**Calculated values of density of states near the Fermi level, Fermi velocity and maximum atomic spin moment for crystals of space group R-3m**

Calculations with optB88-vdW, performed in SIESTA 5.4.2, yield the density of states near the Fermi level, Fermi velocity and maximum atomic spin moment of the 7 crystals of space group R-3m listed below. The structures used here are those obtained earlier by relaxation with PBE.

| crystal | DOS within 0.2 eV of the Fermi level (states/eV per atom) | mean Fermi velocity (×10⁵ m/s) | max. spin moment of an atom (μB) |
|---|---|---|---|
| Ni3Ir | 1.808 | 2.32 | 0.648 |
| NiPt | 1.524 | 3.20 | 0.772 |
| NiAu | 1.254 | 2.90 | 0.415 |
| CoPd | 1.159 | 3.37 | 1.851 |
| CoPt | 1.122 | 3.73 | 1.852 |
| CoAg | 1.122 | 3.22 | 1.733 |
| CoCu | 0.993 | 3.39 | 1.541 |

The density of states near the Fermi level and the Fermi velocity tend to move in opposite directions across the table. A counterexample is provided by NiPt and NiAu. The density of states near the Fermi level is 1.524 states/eV per atom for NiPt and 1.254 states/eV per atom for NiAu, so that of NiPt is higher. The Fermi velocity is 3.20 ×10⁵ m/s for NiPt and 2.90 ×10⁵ m/s for NiAu, so that of NiPt is higher. With respect to the density of states near the Fermi level, the extremes are Ni3Ir at 1.808 states/eV per atom and CoCu at 0.993 states/eV per atom.